The entries in the table are the minimum direct gap and mean nearest-neighbour distance of 14 single layers, computed with r2SCAN+D3(BJ) in the unnamed plane-wave code.

| crystal | minimum direct gap (eV) | mean nearest-neighbour distance (Å) |
|---|---|---|
| Ga2AsI | 0.853 | 2.528 |
| InTe | 2.030 | 2.814 |
| AgNO2 | 2.083 | 1.464 |
| Sc4SeS5 | 1.591 | 2.485 |
| GaBiTe3 | 0.830 | 2.914 |
| Sb4Te3Se2S | 1.075 | 2.872 |
| ThTe3 | 1.216 | 2.976 |
| W2MoSeS5 | 1.844 | 2.415 |
| Sn3TeSe8 | 1.224 | 2.723 |
| TiPt2Se3S3 | 0.463 | 2.447 |
| V2O5 | 2.763 | 1.683 |
| HfW2O8 | 4.458 | 1.789 |
| MgSn5O6 | 3.102 | 2.122 |
| GaS | 3.272 | 2.327 |

On the whole, the mean nearest-neighbour distance is smaller where the minimum direct gap is larger. InTe and TiPt2Se3S3 go against this trend. InTe has the larger minimum direct gap of the two (2.030 eV against 0.463 eV), yet its mean nearest-neighbour distance, 2.814 Å, is larger than that of TiPt2Se3S3, 2.447 Å. The mean minimum direct gap is 3.102 eV for the 4 crystals that contain oxygen and 1.440 eV for all other crystals in the table.